## Change in volume per atom and maximum gap near the Fermi level of lead-doped crystals that contain oxygen

Table 1 gives calculated values of change in volume per atom and maximum gap near the Fermi level for 6 lead-doped crystals that contain oxygen. The calculations used PBE and were run in VASP 6.6.1.

| crystal | crystal structure | defect | change in volume (%) | max. gap near the Fermi level (eV) |
|---|---|---|---|---|
| Fe2BiSbO6 | R3 | Pb-doped, cell of 40 atoms | 8.008 | 0.498 |
| CuAgO | Cmme | Pb-doped, cell of 24 atoms | 3.400 | 0.590 |
| Cu2O | Pn-3m | Pb-doped, cell of 24 atoms | 5.835 | 0.659 |
| MnAl2O4 | spinel | Pb-doped, cell of 28 atoms | 5.828 | 1.645 |
| SrTiO3 | P4mm | Pb-doped, cell of 30 atoms | 0.982 | 1.994 |
| Na2TaNbO6 | R3 | Pb-doped, cell of 30 atoms | 2.029 | 2.346 |

The data show a tendency for the maximum gap near the Fermi level and the change in volume per atom to move in opposite directions. A crystal with a larger maximum gap near the Fermi level mostly has a smaller change in volume per atom. One exception concerns Pb-doped Cu2O and Pb-doped CuAgO. Of the two, Pb-doped Cu2O has the larger maximum gap near the Fermi level, at 0.659 eV compared with 0.590 eV. Its change in volume per atom of 5.835 % is nevertheless larger than the 3.400 % found for Pb-doped CuAgO. Pb-doped Na2TaNbO6 shows the largest maximum gap near the Fermi level in the table, with 2.346 eV. Pb-doped Fe2BiSbO6 lies at the other end, with 0.498 eV.